Table of films that contain tellurium with computed band gap, electron affinity and ionisation energy

We computed band gap, electron affinity and ionisation energy with WC in SIESTA for 9 films that contain tellurium, and the table gives the results. Before these calculations, the crystal structures were relaxed with a different method, PBE.

| crystal | crystal structure | film | band gap (eV) | electron affinity (eV) | ionisation energy (eV) |
|---|---|---|---|---|---|
| K2SiPbTe4(010) | C2/m | 8.4 Å | 1.3 | 2.96 | 4.3 |
| ZnCdTe2(11-20) | P3m1 | 4.5 Å | 2.7 | 3.04 | 5.7 |
| Zn5Te3Se2(11-20) | R3m | 6.4 Å | 2.0 | 3.40 | 5.4 |
| Cd3Hg2Te4Se(100) | I-4m2 | 4.6 Å | 1.7 | 3.56 | 5.3 |
| MgZnCdTe3(11-20) | P3m1 | 9.1 Å | 1.9 | 3.61 | 5.5 |
| MgCd2Te2Se(11-20) | P3m1 | 6.8 Å | 1.9 | 3.63 | 5.5 |
| HgTe(10-10) | P3_221 | 9.6 Å | 0.9 | 3.74 | 4.6 |
| Ge2SnTe2S(010) | Cm | 4.2 Å | 1.0 | 3.81 | 4.8 |
| MgCd4TeS4(100) | I-4m2 | 8.6 Å | 1.3 | 3.94 | 5.2 |

If you compare crystals two at a time, the one with the higher ionisation energy mostly also has the larger band gap. The tendency does not hold for MgZnCdTe3(11-20) and Zn5Te3Se2(11-20). The ionisation energy is 5.5 eV for MgZnCdTe3(11-20) and 5.4 eV for Zn5Te3Se2(11-20), while the band gap is 1.9 eV and 2.0 eV respectively, so the band gap of MgZnCdTe3(11-20) is smaller. The band gap runs from 0.9 eV for HgTe(10-10) up to 2.7 eV for ZnCdTe2(11-20). A mean band gap of 2.2 eV holds for the 3 crystals that contain zinc, while the rest average 1.4 eV.